## Density of states near the Fermi level, outward shift of the neighbours and maximum shift of a host atom of point defects in crystals that contain magnesium

Here the density of states near the Fermi level, outward shift of the neighbours and maximum shift of a host atom of 13 point defects in crystals that contain magnesium are shown. Each value was calculated in VASP 6.6.1, with PBE as the method.

| crystal | crystal structure | defect | DOS within 0.4 eV of the Fermi level (states/eV per atom) | mean outward shift of neighbours (Å) | max. shift of a host atom (Å) |
|---|---|---|---|---|---|
| MgHgB4C4 | P2/m | B vacancy (site 2 of 2), cell of 39 atoms | 0.25 | 0.178 | 1.621 |
| MgPtSb | half-Heusler | Sb-on-Pt antisite, cell of 24 atoms | 0.30 | 0.228 | 0.231 |
| MgAgSb | P4/nmm | Ag-on-Sb antisite, cell of 24 atoms | 0.32 | −0.062 | 0.140 |
| MgCu2 | cubic Laves | Cu-on-Mg antisite, cell of 24 atoms | 0.36 | −0.037 | 0.129 |
| Mg2Cu3Au | R-3m | Mg-on-Au antisite, −0.75% biaxial strain in the (0001) plane, cell of 24 atoms | 0.38 | 0.021 | 0.087 |
| Mg3Cu3As4 | P-43m | Mg vacancy, cell of 39 atoms | 0.39 | −0.170 | 1.104 |
| Mg5Cd | C2/m | Cd vacancy, cell of 35 atoms | 0.40 | −0.022 | 0.052 |
| Mg14ZnAl | Amm2 | Mg vacancy (site 5 of 7), cell of 31 atoms | 0.41 | −0.045 | 0.284 |
| Mg14SiBi | Amm2 | Mg vacancy (site 6 of 7), cell of 31 atoms | 0.45 | −0.161 | 2.563 |
| Mg14AlBi | P-6m2 | Mg vacancy (next to 2 Al and 10 Mg), cell of 31 atoms | 0.45 | −0.053 | 0.179 |
| La2Mg17 | P6_3/mmc | Mg-on-La antisite (18-fold site), cell of 38 atoms | 0.46 | 0.012 | 0.167 |
| MgHg2N2 | P-3m1 | Hg vacancy, cell of 34 atoms | 0.51 | 0.199 | 0.207 |
| Mg2Mn2N | P4/mmm | Mn vacancy (10-fold site), cell of 29 atoms | 0.66 | 0.038 | 0.083 |

The lowest density of states near the Fermi level in this set, 0.25 states/eV per atom, belongs to the B vacancy in MgHgB4C4, and the highest density of states near the Fermi level, 0.66 states/eV per atom, belongs to the Mn vacancy in Mg2Mn2N. In this table, maximum shift of a host atom and density of states near the Fermi level are not related in any clear way.